For this report, the formation energy, density and mean nearest-neighbour distance of 7 crystals of space group Pm were calculated with PET-MAD-S 1.6 using UPET 0.3.1, and the results are collected in the following table. This type of calculation does not reveal whether each of these crystals can be made, and some of them have only been proposed on paper.

```
crystal       formation energy (eV/atom)  density (g/cm³)  mean nearest-neighbour distance (Å)
HfTi3Si4                           -0.80              5.9                               2.4949
Zn8Te3Se3S2                        -0.76              5.2                               2.4397
AlGa7SbAs5P2                       -0.44              4.9                               2.4275
AlIn2Sb2As                         -0.28              5.2                               2.6343
Sc3B5As8                           -0.25              4.6                               2.1186
In4BiSbP2                          -0.20              5.8                               2.6628
Si4Ge2SnC                           0.28              4.1                               2.1887
```

- The two ends of the range of density are HfTi3Si4, with the highest density of 5.9 g/cm³, and Si4Ge2SnC, with the lowest density of 4.1 g/cm³.
- There is a tendency in the table for a larger mean nearest-neighbour distance to go together with a higher density, even if not every crystal fits it.
- An example that breaks the trend is AlIn2Sb2As, whose mean nearest-neighbour distance of 2.6343 Å is larger than the 2.4949 Å of HfTi3Si4, but whose density of 5.2 g/cm³ is lower than the 5.9 g/cm³ of HfTi3Si4.